The table below lists the maximum atomic spin moment and density of states near the Fermi level of 14 films that contain cobalt, all calculated with WC in FLEUR. The crystal structures had already been relaxed with PBEsol before these calculations were made.

```
crystal         crystal structure                     film  max. spin moment of an atom (μB)  DOS within 0.2 eV of the Fermi level (states/eV per atom)
CoSi(110)               CsCl type                   11.7 Å                              0.58                                                       0.61
Co2B(101)                  I4/mcm                    6.4 Å                              1.26                                                       1.22
CoIr2(0001)             CdI2 type                   12.7 Å                              1.54                                                       1.29
CoCu2(100)                 I4/mmm                    6.1 Å                              1.72                                                       0.86
Co3Pt2Si(110)                   –  11 Å, Si at the surface                              1.73                                                       1.22
AlCo3Pt2(110)                   –  11 Å, Al at the surface                              1.74                                                       1.31
Co2NiCu(100)               I4/mmm                    6.9 Å                              1.84                                                       1.33
CoPt(110)                       –  11 Å, Pt at the surface                              2.01                                                       1.26
Fe5Co3Ru2(110)                  –  10 Å, Ru at the surface                              2.76                                                       1.06
FeCo2Ru(110)                    –   8 Å, Ru at the surface                              2.78                                                       0.98
Fe4Co(001)                 I4/mmm                   14.1 Å                              2.85                                                       1.08
FeCo2Si(110)              Heusler                    7.8 Å                              2.86                                                       0.62
Fe2CoNi(100)                 Pmma                    5.3 Å                              2.87                                                       1.19
FeCo(11-20)                  R-3m                    7.5 Å                              2.89                                                       1.24
```

FeCo(11-20) has the largest maximum atomic spin moment in the table, 2.89 μB, and CoSi(110) the smallest maximum atomic spin moment, 0.58 μB. Knowing the maximum atomic spin moment of a crystal in this table tells one little about its density of states near the Fermi level.